Survey of crystals of space group Imma: lattice parameter a, density and band gap

Calculations with HSE06 in VASP 6.6.1 give the lattice parameter a, density and band gap of the 7 crystals of space group Imma listed below. Unlike the other columns, the mean atomic mass comes from the chemical formula, not from the calculations.

| crystal | a (Å) | mean atomic mass (u) | density (g/cm³) | band gap (eV) |
|---|---|---|---|---|
| MgAlGaO4 | 5.765 | 26.43 | 4.4 | 5.81 |
| Be4SO3 | 5.738 | 14.51 | 2.7 | 5.53 |
| SrSnO3 | 5.718 | 50.87 | 6.4 | 3.49 |
| BaLiCuO2 | 5.532 | 47.96 | 4.9 | 3.49 |
| SnSO | 6.653 | 55.59 | 5.0 | 1.93 |
| Sr3SiO | 7.108 | 61.39 | 4.0 | 0.62 |
| Ca3SiO | 6.654 | 32.86 | 2.6 | 0.62 |

Sr3SiO has the largest lattice parameter a in the table, 7.108 Å, and BaLiCuO2 has the smallest, at 5.532 Å. There is a tendency for the lattice parameter a to be smaller in crystals whose band gap is larger. MgAlGaO4 and BaLiCuO2 go against the tendency. With 5.81 eV against 3.49 eV, the band gap of MgAlGaO4 is larger, while its lattice parameter a, 5.765 Å, is larger than that of BaLiCuO2, 5.532 Å.